## Ionisation energy and minimum direct gap for a set of films that contain selenium

The table below lists the ionisation energy and minimum direct gap of 10 films that contain selenium, calculated with PBE+D3(BJ) in SIESTA 5.4.2. All structures used here had first been relaxed with PBE.

```
crystal          crystal structure    film  ionisation energy (eV)  minimum direct gap (eV)
Sb4Te5Se(010)                   Cm   4.2 Å                   4.854                      1.5
BeCdTeSe(11-20)               P3m1   6.2 Å                   5.706                      2.1
CsBSe3(001)                 P2_1/c   6.1 Å                   4.347                      1.6
Mg5Se2S3(11-20)                R3m   8.2 Å                   6.232                      3.1
InCuSe2(110)                 I-42d   8.3 Å                   4.945                      0.7
MgHgTeSe(11-20)                R3m  13.5 Å                   5.149                      1.2
Zn2SeS(11-20)                 P3m1   5.9 Å                   6.137                      2.8
MgZnSe2(10-10)              P6_3mc   7.2 Å                   5.956                      2.0
Cd5Se2S3(11-20)                R3m   4.3 Å                   5.824                      2.3
ZnCd2Se3(100)                I-4m2   6.4 Å                   5.647                      1.7
```

In general, the ionisation energy tends to be higher where the minimum direct gap is larger, though not in every case. Not every pair follows the pattern. For CsBSe3(001) and InCuSe2(110), the minimum direct gaps are 1.6 eV and 0.7 eV, so CsBSe3(001) has the larger minimum direct gap, yet the ionisation energies are 4.347 eV and 4.945 eV, and the ionisation energy of CsBSe3(001) is the lower one. Of all entries, InCuSe2(110) has the smallest minimum direct gap at 0.7 eV, and Mg5Se2S3(11-20) the largest at 3.1 eV. For the 3 crystals in the table that contain sulfur, the mean minimum direct gap comes to 2.7 eV. The remaining crystals have a mean of 1.5 eV.